For 6 point defects in crystals that contain palladium, maximum gap near the Fermi level and defect formation energy were computed using r2SCAN in GPAW 26.7.0, and the results are collected below.

```
crystal,crystal structure,defect,max. gap near the Fermi level (eV),defect formation energy (eV)
Ag2PdO2,Immm,"Pd vacancy, cell of 34 atoms",0.258,1.66
CsRbPdCl6,F-43m,"Rb vacancy, cell of 35 atoms",1.523,6.11
PdPt3S4,Fmmm,"Pd-on-Pt antisite (site 2 of 2), cell of 24 atoms",0.324,0.18
K2PdCl4,P4/mmm,"K vacancy, cell of 27 atoms",1.766,5.04
Ti4PdPt3Ge4,P-43m,"Pd-on-Ge antisite, cell of 24 atoms",0.362,2.52
Sr2PdO3,Immm,"Sr interstitial, cell of 31 atoms",0.641,2.53
```

Broadly, where the maximum gap near the Fermi level is larger, the defect formation energy is higher too. Compare the Pd-on-Pt antisite in PdPt3S4 with the Pd vacancy in Ag2PdO2. The maximum gap near the Fermi level of the Pd-on-Pt antisite in PdPt3S4 is 0.324 eV, that of the Pd vacancy in Ag2PdO2 0.258 eV, and yet the defect formation energy of the Pd-on-Pt antisite in PdPt3S4 (0.18 eV) is lower than that of the Pd vacancy in Ag2PdO2 (1.66 eV). The defect formation energy ranges from 0.18 eV for the Pd-on-Pt antisite in PdPt3S4 to 6.11 eV for the Rb vacancy in CsRbPdCl6. Energies below refer to neutral defects and to atoms exchanged with the pure elements.